Crystals of three elements: volume per atom and density

Here we have calculated the volume per atom and density for 8 crystals of three elements, using PET-MAD-S 1.6 as the method and UPET as the program, and collected the results in a table. One column needs no calculation at all: the mean atomic mass comes straight from the formula of each crystal.

\begin{tabular}{lrrrr}
\hline
crystal & structure & volume per atom (Å³) & mean atomic mass (u) & density (g/cm³) \\
\hline
ZrGeSb & P4/nmm & 21.238 & 95.20 & 7.44 \\
InAg2Sn & P4/mmm & 20.902 & 112.32 & 8.92 \\
ZrPtGe & P4\_2/mmc & 20.181 & 119.64 & 9.84 \\
MgCuSn & half-Heusler & 19.684 & 68.85 & 5.81 \\
Zr10Al6O & P-31m & 19.499 & 64.13 & 5.46 \\
Ni6SbTe2 & I4mm & 15.176 & 81.01 & 8.86 \\
CaMoO3 & I4/mcm & 11.829 & 36.80 & 5.17 \\
YAl5N6 & P2/m & 9.345 & 25.65 & 4.56 \\
\hline
\end{tabular}

As a rule of thumb for this table, a larger volume per atom mostly comes with a higher mean atomic mass, even if not every pair of crystals follows it. An exception can be found in ZrGeSb and ZrPtGe. With 21.238 Å³, ZrGeSb has a larger volume per atom than ZrPtGe with 20.181 Å³, yet its mean atomic mass (95.20 u) is lower than the mean atomic mass of ZrPtGe (119.64 u). Averaged over the 3 crystals that contain zirconium, the volume per atom is 20.306 Å³. For all the other crystals, the average is 15.387 Å³.